The values below are calculated, not measured. They give the minimum optical phonon frequency, density and refractive index of 7 crystals of three elements, from PBE runs in Quantum ESPRESSO.

| crystal | structure | min. optical phonon at Γ (cm⁻¹) | density (g/cm³) | long-wavelength refractive index |
|---|---|---|---|---|
| LiGaC | P6_3/mmc | −39.79 | 3.9 | 3.345 |
| MgCd2S3 | P3m1 | 39.70 | 3.8 | 2.317 |
| GaBO3 | R-3c | 205.12 | 4.8 | 1.930 |
| Li8PbO6 | R-3 | 164.17 | 4.2 | 1.927 |
| ZnCO3 | R-3c | 138.33 | 4.2 | 1.851 |
| CaPdF6 | R-3 | 88.92 | 3.4 | 1.614 |
| Sr3CaF8 | Pm-3m | 74.94 | 3.9 | 1.493 |

As a rule, the density is higher where the minimum optical phonon frequency is higher. The rule does not always hold. Compare CaPdF6 and LiGaC: minimum optical phonon frequency 88.92 cm⁻¹ and −39.79 cm⁻¹, density 3.4 g/cm³ and 3.9 g/cm³. Here the crystal with the higher minimum optical phonon frequency has the lower density, against the trend.

The volumes here come from PBE, which usually makes them slightly too large. The densities are therefore slightly too low. Look for negative numbers in the frequency column. Each one is an imaginary frequency. A structure with such a frequency is not stable in this form.